The minimum direct gaps of 6 crystals of space group Amm2 that contain phosphorus were calculated with MS2 in GPAW and are gathered in the table that follows. Structural relaxation was done separately, with PBE, prior to the calculations reported here. The column of mean atomic masses is derived from the formulas and is independent of the calculations.

```
crystal	mean atomic mass (u)	minimum direct gap (eV)
Ga4AsP3	55.8	1.622
Al4As3P	45.5	1.803
Ga4SbP3	61.7	0.253
Ga4As3P	66.8	0.913
Al3GaSbAs2P	56.7	0.965
Al3InSbAs2P	62.3	0.425
```

Crystals with a larger minimum direct gap tend to have a lower mean atomic mass, though the trend is not strict. Compare Ga4As3P with Ga4SbP3. The former has the larger minimum direct gap, 0.913 eV against 0.253 eV, but its mean atomic mass is higher, 66.8 u against 61.7 u.